Table of volume per atom and density for crystals that contain cadmium

The volume per atom and density shown here for 14 crystals that contain cadmium come from PET-OMat-S calculations run in UPET 0.3.1.

```
crystal              volume per atom (Å³)  density (g/cm³)
ZnCdSn2O6 (Cm)                      14.10             6.02
Ba2CdWO6 (Fm-3m)                    15.30             7.24
NbAlCd2S6 (R3)                      21.91             4.07
Mn2CdPdSb2 (R3m)                    22.68             6.98
Zn3Cd3SeS5 (P3m1)                   23.68             4.51
ZnCd3SeS3 (Ima2)                    25.43             4.72
Zn3Cd3Te2Se2S2 (Pm)                 27.27             5.13
Cd2SeS (I-42d)                      27.96             4.99
Lu2CdSe4 (spinel)                   28.17             6.55
Zn4Cd4Te5Se3 (Pm)                   30.38             5.42
CdSnSeS (Pmm2)                      32.15             4.42
Mg2Zn2CdTe5 (Pm)                    32.88             4.70
MgCdHg2Te3S (Pm)                    33.33             5.93
CdPb3Te4 (Imma)                     33.91             7.62
```

The highest density in the table belongs to CdPb3Te4 (7.62 g/cm³), the lowest to NbAlCd2S6 (4.07 g/cm³). In these data, density and volume per atom do not appear to be related in any clear way. Dividing the mean atomic mass in u by the volume per atom in Å³ and multiplying by 1.6605 yields the density in g/cm³. Of the crystals in the table, 7 contain sulfur. Their mean density is 4.82 g/cm³, while the remaining ones average 6.36 g/cm³.